This table gives 14 crystals of two elements and their elastic constant C44 and Debye temperature. All values come from MACE-MPA-0 calculations run in MACE 0.3.16.

```
crystal	structure	C44 (GPa)	elastic Debye temperature (K)
AlN	zinc blende	164	908
NbP	I4_1md	98	539
Si13Ge	R3m	42	528
Rh2O3	R-3c	102	495
V7Mn	I4/mmm	44	426
SiGe	P-6m2	41	418
MoN	NiAs type	48	405
CuIr	WC type	67	338
Li3In	Fm-3m	27	284
LaMg	CsCl type	35	240
PdSi	P2_13	28	239
TiNb2	CdI2 type	32	238
AsTe	rock salt	13	227
PtSn2	fluorite	18	179
```

- The elastic constant C44 and the Debye temperature tend to rise together. A higher elastic constant C44 usually goes with a higher Debye temperature.
- CuIr goes against this tendency when set beside Si13Ge. Its elastic constant C44 is higher (67 GPa against 42 GPa). Its Debye temperature is lower (338 K against 528 K).
- Of the crystals in the table, AlN has the highest Debye temperature, at 908 K. PtSn2 has the lowest, at 179 K.